**Results for crystals that contain sulfur: elastic constant C11, mean nearest-neighbour distance, elastic constant C12 and density of states near the Fermi level**

Using SIESTA 5.4.2 at the optB88-vdW level, I obtained the elastic constant C11, mean nearest-neighbour distance, elastic constant C12 and density of states near the Fermi level of 6 crystals that contain sulfur, as listed below.

| crystal | structure | C11 (GPa) | mean nearest-neighbour distance (Å) | C12 (GPa) | DOS within 0.2 eV of the Fermi level (states/eV per atom) |
|---|---|---|---|---|---|
| PdPtS2 | R3m | 128.77 | 2.35 | 68.97 | 0.585 |
| Zn4Se3S | Pm-3m | 135.24 | 2.67 | 45.54 | 0.213 |
| TiS2 | P6_3mc | 142.39 | 2.44 | 33.51 | 0.131 |
| ScS | rock salt | 251.55 | 2.61 | 29.71 | 0.543 |
| LaS | rock salt | 200.96 | 2.95 | 23.36 | 0.588 |
| YS | rock salt | 242.60 | 2.77 | 22.73 | 0.454 |

Among these crystals, the elastic constant C11 of ScS is highest, at 251.55 GPa, while that of PdPtS2 is lowest, at 128.77 GPa. The elastic constant C11 and the elastic constant C12 tend to move in opposite directions: where the elastic constant C11 is higher, the elastic constant C12 is mostly lower. The tendency does not hold for ScS and LaS: although the elastic constant C11 of ScS (251.55 GPa) is higher than that of LaS (200.96 GPa), the elastic constant C12 of ScS (29.71 GPa) is higher than that of LaS (23.36 GPa). Down the group, the elastic constant C11 drops at every step: ScS 251.55 GPa, YS 242.60 GPa, LaS 200.96 GPa.